Calculated mean nearest-neighbour distance and band gap of crystals of space group R3

Here we collect 12 crystals of space group R3. For each one the table gives the mean nearest-neighbour distance and band gap, calculated with PBEsol using VASP 6.6.1.

```
crystal	mean nearest-neighbour distance (Å)	band gap (eV)
Na7Pt4Sb	2.726	0.00
Ru4Ge3Pb	2.500	0.00
Ni6IrRuSi6Ge2	2.386	0.00
Co3NiSi3Ge	2.316	0.00
FeSnBi2O6	2.093	0.00
TiFeRuBiO6	2.007	0.00
ZrTiCoNiO6	1.970	0.24
MnFeSb2O6	1.970	0.00
TiNi2SnO6	1.959	0.97
LiCuIr2O6	1.891	0.00
Li4TaV2BiO12	1.872	1.32
V2CuHO6	1.679	0.43
```

On the whole, a larger band gap goes with a smaller mean nearest-neighbour distance in this table. Expect some exceptions. The tendency does not hold for ZrTiCoNiO6 and LiCuIr2O6. The band gap of ZrTiCoNiO6 is 0.24 eV and that of LiCuIr2O6 is 0.00 eV, but the mean nearest-neighbour distance of ZrTiCoNiO6 (1.970 Å) is larger than that of LiCuIr2O6 (1.891 Å). Among these crystals, Na7Pt4Sb has the largest mean nearest-neighbour distance (2.726 Å) and V2CuHO6 the smallest (1.679 Å). Band gaps calculated with PBEsol are usually smaller than measured ones.